### Crystals that contain beryllium: density of states near the Fermi level and mean nearest-neighbour distance

The table lists density of states near the Fermi level and mean nearest-neighbour distance for 9 crystals that contain beryllium. All values were calculated with PBEsol in ABINIT.

```
crystal        structure  DOS within 0.2 eV of the Fermi level (states/eV per atom)  mean nearest-neighbour distance (Å)
Ta2Be             I4/mcm                                                      0.681                               2.5093
BeSn2PbAs4           I-4                                                      0.510                               2.4377
BePd           CsCl type                                                      0.401                               2.4235
Be2PbP2            P-3m1                                                      0.187                               2.3701
BeCuSn2As4           I-4                                                      0.365                               2.3585
VBeFe2           Heusler                                                      0.819                               2.3524
Be2HgP2            P-3m1                                                      0.219                               2.3136
Be2Ge       antifluorite                                                      0.085                               2.3089
Be2Si       antifluorite                                                      0.138                               2.2776
```

- Compare the two ends. VBeFe2 shows the highest density of states near the Fermi level, 0.819 states/eV per atom. Be2Ge shows the lowest density of states near the Fermi level, 0.085 states/eV per atom.
- In most cases, the mean nearest-neighbour distance is larger when the density of states near the Fermi level is higher. This is a tendency, not a law.
- VBeFe2 goes against this. Its density of states near the Fermi level is higher than that of BePd, 0.819 states/eV per atom against 0.401 states/eV per atom. Yet its mean nearest-neighbour distance is smaller: 2.3524 Å against 2.4235 Å.